The following table holds the bulk modulus, shear modulus and lattice parameter c of 6 crystals of space group Cmm2 that contain sulfur. The values come from calculations in the unnamed plane-wave code with r2SCAN.

| crystal | bulk modulus (GPa) | shear modulus (GPa) | c (Å) |
|---|---|---|---|
| NbAu3Se2S2 | 36 | 19 | 5.9829 |
| FeCu3Se2S2 | 39 | 21 | 5.4274 |
| ZnCd3Te2S2 | 51 | 18 | 6.0602 |
| MgCd3Se2S2 | 55 | 17 | 5.9502 |
| SrZrAg2S4 | 57 | 25 | 4.0664 |
| BeCd3Se2S2 | 62 | 22 | 5.7444 |

The lattice parameter c and the shear modulus tend to move in opposite directions: where the lattice parameter c is larger, the shear modulus is mostly lower. Compared with MgCd3Se2S2, NbAu3Se2S2 has a larger lattice parameter c (5.9829 Å against 5.9502 Å) but a shear modulus that is higher (19 GPa against 17 GPa). This pair runs against the tendency. In the table, the lattice parameter c of ZnCd3Te2S2 (6.0602 Å) is the largest, and that of SrZrAg2S4 (4.0664 Å) the smallest. Splitting the table gives 3 crystals that contain cadmium, with a mean lattice parameter c of 5.9183 Å. The other crystals average 5.1589 Å. The calculations say nothing about whether every crystal here can be made. Some have so far existed only on paper.